The table below lists the electron affinity, mean nearest-neighbour distance and minimum direct gap of 9 films with (110) faces, calculated with r2SCAN in the unnamed code.

| crystal | crystal structure | film | electron affinity (eV) | mean nearest-neighbour distance (Å) | minimum direct gap (eV) |
|---|---|---|---|---|---|
| Cs2SiF6(110) | Fm-3m | 6.3 Å | 0.7 | 1.9912 | 7.406 |
| HfO2(110) | P2_1/c | 10.8 Å | 1.7 | 2.0318 | 4.432 |
| Sr2SnO4(110) | Cmce | 13.0 Å | 2.5 | 2.1401 | 2.996 |
| AlGaInP3(110) | C222_1 | 5.3 Å | 3.4 | 2.3637 | 1.302 |
| InP(110) | – | 8 Å, P at the surface | 3.9 | 2.5348 | 1.615 |
| HfNiGe(110) | half-Heusler | 8.2 Å | 4.0 | 2.4417 | 0.342 |
| AgCl(110) | rock salt | 21.2 Å | 4.3 | 2.7290 | 1.554 |
| InAgSe2(110) | I-42d | 8.6 Å | 4.5 | 2.5651 | 1.444 |
| CdS(110) | zinc blende | 18.5 Å | 4.5 | 2.5144 | 1.783 |

There is a general tendency for the mean nearest-neighbour distance to rise with the electron affinity: a larger electron affinity mostly goes with a larger mean nearest-neighbour distance. The trend does not hold everywhere. Compare CdS(110) and AgCl(110), with an electron affinity of 4.5 eV and 4.3 eV respectively. Although CdS(110) has the larger electron affinity, its mean nearest-neighbour distance of 2.5144 Å is smaller than the 2.7290 Å found for AgCl(110). The mean nearest-neighbour distance ranges from 1.9912 Å for Cs2SiF6(110) to 2.7290 Å for AgCl(110).